**Crystals that contain strontium and their calculated net spin moments per atom**

For 10 crystals that contain strontium, the net spin moments per atom listed in the table are results of calculations carried out with SIESTA at the AM05 level. Structural relaxation preceded the calculations and was performed with PBE. The mean atomic mass given in the table is not a calculated result but follows directly from the chemical formula. It should be kept in mind that such calculations cannot establish whether every one of these crystals can actually be made, and some are known only on paper.

| crystal | net moment per atom (μB) | mean atomic mass (u) |
|---|---|---|
| Sr2LaRuO6 (R-3) | 0.300 | 51 |
| Sr2CuWO6 (I4/m) | 0.079 | 52 |
| Sr2FeRuO6 (Fm-3m) | 0.635 | 43 |
| Sr2ScRuO6 (R-3) | 0.284 | 42 |
| SrFeRuPbO6 (F-43m) | 0.644 | 55 |
| SrFe2PbO6 (P4/mmm) | 0.727 | 50 |
| Sr2YRuO6 (R-3) | 0.298 | 46 |
| BaSrRu2O6 (Imm2) | 0.346 | 52 |
| BaSrLaRuO6 (R3) | 0.300 | 56 |
| Sr2MnO4 (I4/mmm) | 0.428 | 42 |

Sr2CuWO6 has the smallest net spin moment per atom in the table, 0.079 μB, whereas that of SrFe2PbO6, 0.727 μB, is the largest. Within this table, the mean atomic mass and the net spin moment per atom show no clear relation to each other.

For the 3 crystals that contain iron, the mean net spin moment per atom comes to 0.669 μB, and for the remaining crystals to 0.291 μB. Descending a group in the series Sr2ScRuO6 0.284 μB, Sr2YRuO6 0.298 μB, Sr2LaRuO6 0.300 μB, with all other elements fixed, one finds the net spin moment per atom increasing steadily.